# Density, bulk modulus and formation energy for a set of crystals that contain antimony

I run PBE calculations in VASP for 7 crystals that contain antimony, and the table shows the resulting density, bulk modulus and formation energy.

| crystal | density (g/cm³) | bulk modulus (GPa) | formation energy (eV/atom) |
|---|---|---|---|
| In3Sb2P (I-4m2) | 5.21 | 42 | -0.1195 |
| In4SbAs2P (Pmm2) | 5.20 | 47 | -0.1908 |
| Ga3InSb2As2 (Cmm2) | 5.25 | 48 | -0.1933 |
| AlGa3Sb2As2 (Fmm2) | 4.87 | 50 | -0.2378 |
| AlGaSbP (Pmm2) | 4.11 | 60 | -0.2685 |
| Ga4SbAs2P (Cm) | 4.93 | 59 | -0.2822 |
| NaSbF4 (R-3m) | 4.11 | 49 | -2.4274 |

The mean density is 5.22 g/cm³ among the crystals that contain indium (there are 3) and 4.50 g/cm³ among the others. On the whole, the formation energy rises with the density: where the density is higher, the formation energy tends to be higher too. Ga3InSb2As2 and In3Sb2P go against this: Ga3InSb2As2 has the higher density (5.25 g/cm³ against 5.21 g/cm³), yet its formation energy is lower, -0.1933 eV/atom against -0.1195 eV/atom. Keep in mind that PBE tends to give slightly larger volumes than measurements do, and therefore slightly low densities.